Computed mean nearest-neighbour distance, formation energy and density of selected crystals of four elements

Calculations with SevenNet-l3i5+D3(BJ) in SevenNet provide the mean nearest-neighbour distance, formation energy and density of the 8 crystals of four elements compiled below. Mean atomic masses were determined from the formulas and are not computed results.

| crystal | mean nearest-neighbour distance (Å) | formation energy (eV/atom) | mean atomic mass (u) | density (g/cm³) |
|---|---|---|---|---|
| Cs2SnI4Cl2 (I4/mmm) | 2.997 | −1.37 | 107.00 | 4.47 |
| AgBiTeCl2 (Cmcm) | 2.850 | −0.57 | 103.07 | 6.15 |
| Cs2CdSe2O6 (R-3m) | 2.061 | −1.34 | 57.47 | 5.00 |
| Ba2SrZr3O9 (P4/mmm) | 2.273 | −3.30 | 52.00 | 5.78 |
| LaYMgO4 (Aem2) | 2.100 | −3.26 | 45.16 | 5.73 |
| ZrTiGe2O8 (P-42m) | 1.877 | −2.28 | 34.36 | 5.47 |
| YSc3AlN5 (Imm2) | 2.183 | −1.80 | 32.08 | 4.68 |
| Si2GeSnO8 (P2/m) | 1.821 | −2.15 | 31.29 | 5.60 |

Among the entries, the largest mean nearest-neighbour distance belongs to Cs2SnI4Cl2, at 2.997 Å, and the smallest to Si2GeSnO8, at 1.821 Å. For the majority of entries, a larger mean nearest-neighbour distance is accompanied by a higher mean atomic mass. YSc3AlN5 and Cs2CdSe2O6 run counter to this trend. The mean nearest-neighbour distance is 2.183 Å for YSc3AlN5 and 2.061 Å for Cs2CdSe2O6, whereas the mean atomic mass is 32.08 u and 57.47 u, so that the mean atomic mass of YSc3AlN5 is lower despite its larger mean nearest-neighbour distance.